## Work function and density of states near the Fermi level in a set of films that contain tantalum

Using GPAW with MS2, we calculated the work function and density of states near the Fermi level for 6 films that contain tantalum. The table shows what came out. The geometries were not relaxed in this step, but earlier with PBE.

| crystal | crystal structure | film | work function (eV) | DOS within 0.2 eV of the Fermi level (states/eV per atom) |
|---|---|---|---|---|
| TaNb(110) | – | 9 Å, Nb at the surface | 4.652 | 1.223 |
| TaNb3V2N6(10-10) | P-62m | 4.3 Å | 3.841 | 0.789 |
| TiTaSi4(001) | – | 9 Å, Ta at the surface | 4.184 | 0.637 |
| Ta2Nb3C5(001) | – | 11 Å, Ta at the surface | 3.693 | 0.378 |
| ZrTaCN(11-20) | R3m | 8.0 Å | 3.339 | 0.370 |
| Ta2NbC3(010) | Immm | 9.0 Å | 3.534 | 0.323 |

The density of states near the Fermi level and the work function mostly rise together here. Not every pair fits. TaNb3V2N6(10-10) has a density of states near the Fermi level of 0.789 states/eV per atom and TiTaSi4(001) one of 0.637 states/eV per atom, so the density of states near the Fermi level of TaNb3V2N6(10-10) is higher, but the work function of TaNb3V2N6(10-10) is smaller: 3.841 eV, compared with 4.184 eV for TiTaSi4(001). The 3 crystals that contain carbon have a mean density of states near the Fermi level of 0.357 states/eV per atom, the others one of 0.883 states/eV per atom. The density of states near the Fermi level spans from 0.323 states/eV per atom for Ta2NbC3(010) to 1.223 states/eV per atom for TaNb(110).